The table lists the bulk modulus, Debye temperature, maximum zone-centre phonon frequency without LO shift and mean nearest-neighbour distance of 15 crystals that contain silicon, calculated with PET-OMat-S in UPET 0.3.1.

| crystal | structure | bulk modulus (GPa) | elastic Debye temperature (K) | max. phonon at Γ, no LO shift (cm⁻¹) | mean nearest-neighbour distance (Å) |
|---|---|---|---|---|---|
| Ta2SiC | R-3m | 197.0 | 229 | 668 | 2.322 |
| Nb2SiC | R-3m | 178.9 | 328 | 621 | 2.340 |
| ZrHfCo4Si4 | C2/m | 179.8 | 502 | 498 | 2.365 |
| TaMnSi | P-62m | 185.5 | 460 | 443 | 2.461 |
| HfTi2MoSi4 | Pm | 159.8 | 492 | 442 | 2.503 |
| ZrTa3Si3Ge | Pm | 167.4 | 360 | 431 | 2.553 |
| W3Mo2Si10 | C2/m | 210.0 | 603 | 429 | 2.606 |
| FeCo3Si3Ge | R3 | 193.2 | 563 | 415 | 2.316 |
| NdFeAgSi3 | P-6m2 | 96.8 | 286 | 407 | 2.583 |
| NbVWSi6 | I4mm | 178.2 | 602 | 393 | 2.589 |
| TiNiSi2 | P4/mmm | 144.2 | 446 | 392 | 2.598 |
| Pd3Pt2IrSi3 | Pm | 166.7 | 282 | 386 | 2.426 |
| Ta3Si5Ge | Cm | 168.2 | 465 | 338 | 2.693 |
| Hf2Si3Ge | C2 | 126.9 | 410 | 335 | 2.660 |
| Sc2SiPb | Pmn2_1 | 69.2 | 298 | 303 | 2.777 |

The mean nearest-neighbour distance ranges from 2.316 Å for FeCo3Si3Ge to 2.777 Å for Sc2SiPb. As a rule, the mean nearest-neighbour distance falls as the maximum zone-centre phonon frequency without LO shift rises, although individual crystals deviate. W3Mo2Si10 is an exception to this: its maximum zone-centre phonon frequency without LO shift is higher than that of Pd3Pt2IrSi3 (429 cm⁻¹ against 386 cm⁻¹), yet its mean nearest-neighbour distance is larger (2.606 Å against 2.426 Å). A further case concerns TaMnSi and FeCo3Si3Ge. Here TaMnSi has the higher maximum zone-centre phonon frequency without LO shift, 443 cm⁻¹ against 415 cm⁻¹ for FeCo3Si3Ge, and its mean nearest-neighbour distance (2.461 Å) is still larger than that of FeCo3Si3Ge (2.316 Å).